**Table of effective hole mass, formation energy and density: crystals that contain tellurium**

Below are effective hole mass, formation energy and density of 12 crystals that contain tellurium, all computed with r2SCAN in VASP.

```
crystal             hole mass (mₑ)  formation energy (eV/atom)  density (g/cm³)
Mg8TeSe3S4 (P3m1)              0.5                     -1.4821              2.8
Mg4Hg2Te4SeS (C2)              0.4                     -0.8312              5.0
ZrSnTeS3 (P1)                  3.7                     -0.7839              3.6
Zn3Cd3TeS5 (P3m1)              0.3                     -0.7824              4.8
Li2SnTe3 (Cm)                  0.5                     -0.6170              4.4
Cs3AuTe (P6_3/mmc)             2.9                     -0.6161              3.8
ZnCd2Te3 (Pm)                  0.2                     -0.5534              5.7
ZnCd4Te5 (R3m)                 0.2                     -0.5501              5.6
Cd5HgTe6 (Cm)                  0.2                     -0.5002              6.0
CdPbTeSe (P3m1)                0.4                     -0.4789              6.0
Ag2HgSiTe3Se (Cm)              0.2                     -0.1780              6.3
FeTeSe (Pmn2_1)                0.5                     -0.1732              7.7
```

The density is mostly higher where the formation energy is higher. Against this tendency, the formation energy of Cs3AuTe exceeds that of Mg4Hg2Te4SeS (-0.6161 eV/atom against -0.8312 eV/atom), while its density is lower: 3.8 g/cm³ against 5.0 g/cm³. For the 4 crystals that contain sulfur, the mean density comes to 4.0 g/cm³. The remaining crystals give 5.7 g/cm³. Density ranges from 2.8 g/cm³ for Mg8TeSe3S4 to 7.7 g/cm³ for FeTeSe. Such calculations say nothing about whether every one of these crystals can be made, and some have been described only on paper.